Substitution energy, distance to the site's neighbours and density of states near the Fermi level across point defects in crystals that contain copper, computed values

This report covers 11 point defects in crystals that contain copper. Their substitution energy, distance to the site's neighbours and density of states near the Fermi level were obtained from LDA calculations carried out with VASP.

| crystal | crystal structure | defect | substitution energy (eV) | mean distance to neighbours (Å) | DOS within 0.4 eV of the Fermi level (states/eV per atom) |
|---|---|---|---|---|---|
| CuO | P4_2/mmc | N-doped, cell of 32 atoms | 2.60 | 1.871 | 0.53 |
| AlCu6Ir | R-3m | Cd-doped, cell of 32 atoms | 1.06 | 2.552 | 0.48 |
| Al4CuPt | I422 | In-doped, cell of 24 atoms | 0.60 | 3.014 | 0.36 |
| TiNiCu | I4mm | Fe-doped, cell of 27 atoms | 0.49 | 2.518 | 0.53 |
| Al5Cu2 | P-1 | Si-doped, cell of 35 atoms | 0.46 | 2.690 | 0.33 |
| Al8Cu3Ru | C222 | Li-doped, cell of 36 atoms | 0.42 | 2.569 | 0.39 |
| Sr2Cu3Cl2O4 | I4/mmm | Br-doped, cell of 33 atoms | 0.35 | 3.072 | 0.29 |
| AlCu | R-3m | Ag-doped, cell of 32 atoms | 0.21 | 2.705 | 0.31 |
| Al2Cu | I4/mcm | Au-doped, cell of 24 atoms | -0.21 | 2.601 | 0.34 |
| Al6CuIrMo | I4mm | Au-doped, cell of 36 atoms | -0.81 | 2.589 | 0.45 |
| Al6CuAg | P4/mmm | Pt-doped, cell of 32 atoms | -1.76 | 2.766 | 0.35 |

The largest distance to the site's neighbours belongs to Br-doped Sr2Cu3Cl2O4 (3.072 Å), the smallest distance to the site's neighbours to N-doped CuO (1.871 Å). If you compare two crystals from the table, the one with the larger distance to the site's neighbours usually has the lower density of states near the Fermi level. Compare In-doped Al4CuPt with Si-doped Al5Cu2. Although In-doped Al4CuPt has a larger distance to the site's neighbours (3.014 Å versus 2.690 Å), its density of states near the Fermi level is higher (0.36 states/eV per atom versus 0.33 states/eV per atom). A similar distance to the site's neighbours does not mean a similar density of states near the Fermi level. Au-doped Al2Cu and Au-doped Al6CuIrMo have 2.601 Å and 2.589 Å for the distance to the site's neighbours, but 0.34 states/eV per atom and 0.45 states/eV per atom for the density of states near the Fermi level. The defect energies are for neutral defects, with atoms exchanged with the pure elements.